We compute the density, mean nearest-neighbour distance and formation energy of 11 crystals of space group I4/mmm with PBEsol, using VASP 6.6.1, and collect the results in the table.

\begin{tabular}{lrrr}
\hline
crystal & density (g/cm³) & mean nearest-neighbour distance (Å) & formation energy (eV/atom) \\
\hline
MnBe12 & 2.601 & 2.126 & -0.0561 \\
K2CdH4 & 2.891 & 2.243 & -0.1300 \\
K2NiO2 & 2.892 & 2.093 & -1.1652 \\
Na3In2F5 & 4.338 & 2.298 & -2.2333 \\
TiAl8Co4 & 4.816 & 2.480 & -0.4744 \\
MgCd2N2 & 6.139 & 2.123 & 0.3225 \\
Ag5Br4F & 6.465 & 2.558 & -0.4380 \\
RuSi2 & 6.719 & 2.495 & -0.3175 \\
Cd4AgRh & 8.518 & 2.764 & -0.0653 \\
InAu3Sb2 & 11.659 & 2.766 & -0.0894 \\
Ag3Au5 & 16.152 & 2.865 & -0.0551 \\
\hline
\end{tabular}

At 2.865 Å, the mean nearest-neighbour distance of Ag3Au5 exceeds that of every other crystal here, and at 2.093 Å, the mean nearest-neighbour distance of K2NiO2 falls below all the rest. A larger mean nearest-neighbour distance tends to go with a higher density in this set. One exception involves MnBe12 and K2NiO2. The mean nearest-neighbour distance of MnBe12 is larger (2.126 Å against 2.093 Å), but its density is lower (2.601 g/cm³ against 2.892 g/cm³).